**Comparison of formation energy, electronic permittivity and static permittivity across crystals of three elements**

The values of formation energy, electronic permittivity and static permittivity shown here for 7 crystals of three elements come from PBE+D3(BJ) calculations carried out in the unnamed code.

```
crystal	structure	formation energy (eV/atom)	electronic relative permittivity	static relative permittivity
Cd3Br5Cl	Cm	-1.0944	4.019	8.0
SiSnS4	P-4m2	-0.5121	5.953	10.3
Be2IBr3	Cm	-1.0791	3.266	4.2
MoTeSe	R3m	-0.4515	16.812	17.9
ZrHfF8	C222	-3.6550	2.648	10.2
Sc2I3Br3	R3	-1.7772	4.902	8.8
Al2TeSe	R3m	-0.4413	7.725	9.5
```

The formation energy is highest for Al2TeSe and lowest for ZrHfF8, at -0.4413 eV/atom and -3.6550 eV/atom respectively. Crystals with a higher electronic permittivity mostly show a higher formation energy as well, with some exceptions. One exception is Sc2I3Br3 against Be2IBr3: Sc2I3Br3 has the higher electronic permittivity (4.902 against 3.266), yet its formation energy is lower, at -1.7772 eV/atom compared with -1.0791 eV/atom.